Films that contain silicon: electron affinity and ionisation energy

The 13 films that contain silicon in the table are listed with their electron affinity and ionisation energy. These were obtained from calculations with rev-vdW-DF2 in CP2K 2026.2. The geometries come from an earlier relaxation with PBEsol.

```
crystal          crystal structure              film  electron affinity (eV)  ionisation energy (eV)
SiGe3Sn2(11-20)               P3m1   6.3 Å, H-capped                    3.61                     4.8
SiO2(001)                 P4_12_12             7.0 Å                    4.35                     8.3
ZrPtSi(110)           half-Heusler            10.7 Å                    3.97                     4.1
HfNiSi(110)           half-Heusler             8.1 Å                    4.10                     4.2
Si3Ge2C(100)                 I-4m2             3.6 Å                    4.36                     4.5
SiC(10-10)                wurtzite  13.3 Å, H-capped                    2.39                     5.1
Si3N4(0001)                 P6_3/m             4.4 Å                    4.74                     6.0
MgSiN2(110)                  I-42d             6.5 Å                    3.21                     5.5
SiGe3(10-10)                P6_3mc  13.7 Å, H-capped                    3.42                     4.0
SiGe(100)                     Iba2  10.2 Å, H-capped                    4.17                     4.3
WSiC2(11-20)                   R3m             6.2 Å                    4.76                     4.8
MoSi3C4(11-20)                P3m1             6.2 Å                    4.95                     5.1
Y2Si2O7(010)                P2_1/c            16.2 Å                    2.66                     6.8
```

In this table, the ionisation energy and the electron affinity show no clear relation.